## Results for surface energy and mean nearest-neighbour distance of films that contain molybdenum

Calculated values of the surface energy and mean nearest-neighbour distance are reported here for 12 films that contain molybdenum. All calculations were carried out in GPAW 26.7.0 at the LDA level.

```
crystal,crystal structure,film,surface energy (J/m²),mean nearest-neighbour distance (Å)
WMoC2S2(010),Cm,5.6 Å,0.1,1.891
MoO2(001),P4_2/mnm,4.0 Å,1.9,1.898
MoP(10-10),NiAs type,11.0 Å,1.8,2.373
KMo3S3(0001),P6_3/m,4.4 Å,1.2,2.480
MoSiGe(100),Pmn2_1,6.7 Å,2.3,2.485
TiMoSi4(110),F222,4.0 Å,2.2,2.516
WMoSi4(110),P4/mmm,6.8 Å,2.5,2.526
TiMo(110),C2/m,9.8 Å,2.8,2.540
Nb2W2Mo(100),C2/m,6.5 Å,3.3,2.588
NbMo(110),I4_1/amd,9.0 Å,2.9,2.639
WMo(100),Cmmm,10.9 Å,4.1,2.640
WMo2(010),Cmmm,19.8 Å,3.4,2.663
```

Crystals with a larger mean nearest-neighbour distance tend to have a higher surface energy as well. One exception is given by KMo3S3(0001), whose mean nearest-neighbour distance (2.480 Å) is larger than that of MoO2(001) (1.898 Å) while its surface energy (1.2 J/m²) is lower than that of MoO2(001) (1.9 J/m²). For WMoC2S2(010) and MoO2(001), the mean nearest-neighbour distances of 1.891 Å and 1.898 Å are close, whereas the surface energies, 0.1 J/m² and 1.9 J/m², are not.